I calculated the minimum direct gaps of 11 crystals that contain germanium with MS2. The program used was GPAW. The results are collected in the table. These calculations start from structures that had already been relaxed with r2SCAN+rVV10. The calculations did not produce the mean atomic mass. It was worked out from the formula.

| crystal | minimum direct gap (eV) | mean atomic mass (u) |
|---|---|---|
| Ge2BiSbTe5 (P3m1) | 0.54 | 124 |
| ScGe2BiTe5 (P3m1) | 0.71 | 115 |
| InGe2SbTe5 (P3m1) | 0.65 | 113 |
| ScGe2SbTe5 (P3m1) | 0.46 | 106 |
| Ge2TeSe (Pmc2_1) | 0.82 | 88 |
| GeSnSe4 (P-3m1) | 0.66 | 85 |
| Ge2SeS (Pmn2_1) | 1.22 | 64 |
| ZnGeSn2O4 (Pm) | 1.92 | 55 |
| CdGeO2 (P4mm) | 1.24 | 54 |
| GeS (Pnma) | 1.27 | 52 |
| GeH (P-3m1) | 1.48 | 37 |

Most crystals with a higher mean atomic mass show a smaller minimum direct gap. This does not have to hold for every pair. Comparing ScGe2BiTe5 and ScGe2SbTe5 shows an exception. The mean atomic mass is higher for ScGe2BiTe5 (115 u) than for ScGe2SbTe5 (106 u). The minimum direct gap, however, is larger for ScGe2BiTe5 (0.71 eV) than for ScGe2SbTe5 (0.46 eV).

The tendency also fails for ZnGeSn2O4 and GeS. ZnGeSn2O4 has a mean atomic mass of 55 u, while GeS has 52 u. So ZnGeSn2O4 has the higher mean atomic mass. Its minimum direct gap is larger, though, with 1.92 eV against 1.27 eV for GeS. Among these crystals, the minimum direct gap is largest for ZnGeSn2O4, with 1.92 eV. It is smallest for ScGe2SbTe5, with 0.46 eV.